# Computed density and lattice parameter a of crystals of space group Pmm2

Collected below are the density and lattice parameter a of 13 crystals of space group Pmm2, obtained from HSE06 calculations carried out with the unnamed plane-wave code. As for the mean atomic mass, it follows from the formula alone and is not a product of the calculations.

```
crystal	density (g/cm³)	mean atomic mass (u)	a (Å)
ZrHfTi2N4	8.298	53	3.0462
HfTi2MoN4	8.850	53	2.9451
AlGa3As3P	4.581	61	3.9833
HfTi2TaN4	10.405	64	2.9876
Ta2NbVN4	11.500	70	2.8911
Ta2NbRuN4	11.954	76	2.9436
NiIrSi2	10.297	77	2.9068
AlGa3Sb3P	4.927	79	4.2229
HfTa2NbN4	13.065	86	2.9614
AlGa3Bi3N	7.239	110	3.3679
AlGa3Bi3P	6.467	112	4.3180
Ga2In2Bi3As	6.824	134	4.4926
Pb6Te3Se2S	7.919	151	4.4396
```

The table shows a general tendency for the lattice parameter a to decrease with increasing density, even if individual crystals depart from it. The tendency is not without exceptions. Thus HfTa2NbN4 has a higher density than NiIrSi2 (13.065 g/cm³ against 10.297 g/cm³), yet its lattice parameter a is larger: 2.9614 Å compared with 2.9068 Å.

In the case of Ga2In2Bi3As and AlGa3As3P, the trend fails as well. With 6.824 g/cm³, the density of Ga2In2Bi3As is higher than that of AlGa3As3P (4.581 g/cm³), whereas the lattice parameter a of Ga2In2Bi3As, at 4.4926 Å, is larger than the 3.9833 Å of AlGa3As3P. At the upper end of the density values stands HfTa2NbN4 with 13.065 g/cm³. The lower end is held by AlGa3As3P, with 4.581 g/cm³.